**Crystals that contain germanium, with shear modulus and volume per atom**

Listed: shear modulus and volume per atom of 7 crystals that contain germanium, computed with RPBE in GPAW. No calculation was needed for the mean atomic mass, which follows directly from the formula.

```
crystal    structure  shear modulus (GPa)  volume per atom (Å³)  mean atomic mass (u)
GeO2          rutile                120.5                  9.99                 34.88
SiGe           P-6m2                 52.4                 22.55                 50.36
SiGe     zinc blende                 54.2                 22.58                 50.36
SiGeSn2        P-4m2                 31.3                 29.70                 84.53
Ge4TeS3        Pm-3m                 42.2                 22.73                 64.29
Ge3As4         P-43m                 26.9                 24.89                 73.94
Ge4Te3S        Pm-3m                 39.6                 26.23                 88.17
```

GeO2 has the highest shear modulus in the table, at 120.5 GPa. Ge3As4 has the lowest, at 26.9 GPa. Where the volume per atom is larger, the shear modulus is usually lower. Compare SiGe (zinc blende) (volume per atom 22.58 Å³, shear modulus 54.2 GPa) with SiGe (P-6m2) (volume per atom 22.55 Å³, shear modulus 52.4 GPa). SiGe (zinc blende) has the larger volume per atom, yet the higher shear modulus.